Minimum optical phonon frequency, maximum zone-centre phonon frequency without LO shift and mean nearest-neighbour distance of crystals of space group P-6m2

For 15 crystals of space group P-6m2, the table gives the minimum optical phonon frequency, maximum zone-centre phonon frequency without LO shift and mean nearest-neighbour distance as calculated with PET-OMat-S in UPET. One column is not a calculated result: the mean atomic mass, which is fixed by the formula.

| crystal | min. optical phonon at Γ (cm⁻¹) | mean atomic mass (u) | max. phonon at Γ, no LO shift (cm⁻¹) | mean nearest-neighbour distance (Å) |
|---|---|---|---|---|
| AlAu2Sn | 38.6 | 135 | 182.45 | 2.74 |
| Mn2PbSb | 94.0 | 110 | 207.84 | 2.78 |
| Ba2AgAuP2 | 57.3 | 107 | 202.75 | 2.88 |
| Cu2BiBr | -25.7 | 104 | 128.19 | 2.76 |
| YRu3SiSn | -44.4 | 90 | 380.39 | 2.64 |
| Mn6SnBi | 104.1 | 82 | 328.54 | 2.45 |
| Rb2HfCdS4 | 19.6 | 74 | 363.27 | 2.65 |
| Ru2WN3 | -159.7 | 71 | 650.89 | 2.10 |
| Cu6TeC | -291.9 | 65 | 732.68 | 2.19 |
| NbMo3N4 | 118.8 | 55 | 620.95 | 2.18 |
| MgSnN2 | 203.7 | 43 | 553.43 | 2.16 |
| Na6GeTe | 31.4 | 42 | 183.89 | 2.99 |
| KLi2CuS2 | -161.0 | 30 | 371.93 | 2.72 |
| MgCuO2 | 183.1 | 30 | 545.77 | 2.04 |
| Li6AsN | -119.1 | 16 | 587.34 | 2.21 |

In most cases, a crystal with a higher maximum zone-centre phonon frequency without LO shift has a smaller mean nearest-neighbour distance. The tendency does not hold for Cu6TeC and MgCuO2: Cu6TeC has the higher maximum zone-centre phonon frequency without LO shift, 732.68 cm⁻¹ against 545.77 cm⁻¹, but a larger mean nearest-neighbour distance, 2.19 Å against 2.04 Å. A reminder for the table of phonon frequencies: imaginary frequencies are written as negative numbers, and their presence means the structure is unstable in this form.